### Shear modulus and mean nearest-neighbour distance of crystals of space group Pm

We now look at 17 crystals of space group Pm. Their shear modulus and mean nearest-neighbour distance, as given below, come from SevenNet-l3i5 calculations carried out in SevenNet.

```
crystal,shear modulus (GPa),mean nearest-neighbour distance (Å)
ScZn2Al2InO8,62,1.96
YSc6AlN8,81,2.19
CoPtIr2Si4,40,2.37
SrZrSnPbO6,61,2.17
Si3Sn2Pb3,11,2.62
In6SbAs3P2,23,2.65
Zr2CoCu,16,2.68
Ga4In2Sb4AsP,20,2.58
Co3CuAg2Ir6,65,2.58
MgZnPI,12,2.49
Ba3SrZr4O12,78,2.25
HfTa3Mn2Sb2,36,2.66
HfTiMo2Si8,49,2.51
Ni2PdIrSi4,47,2.35
LaLuY2O6,40,2.28
PdRu3Si3Ge,61,2.45
Al4CoNiPt2,50,2.45
```

The highest shear modulus in the table belongs to YSc6AlN8 (81 GPa). The lowest shear modulus belongs to Si3Sn2Pb3 (11 GPa). Crystals with a larger mean nearest-neighbour distance mostly have a lower shear modulus, although this is a tendency rather than a strict rule. An exception appears with Co3CuAg2Ir6 and LaLuY2O6. The shear modulus of Co3CuAg2Ir6 is higher (65 GPa, against 40 GPa for LaLuY2O6), even though Co3CuAg2Ir6 has the larger mean nearest-neighbour distance (2.58 Å, against 2.28 Å). Averaged over the 3 crystals that contain phosphorus, the shear modulus is 18 GPa, compared with 50 GPa for the remaining crystals. Although MgZnPI and HfTiMo2Si8 share nearly the same mean nearest-neighbour distance, 2.49 Å and 2.51 Å, they differ clearly in shear modulus, which is 12 GPa for MgZnPI and 49 GPa for HfTiMo2Si8. Whether every one of these crystals can be made is not something these calculations can answer. Some exist only as calculated structures.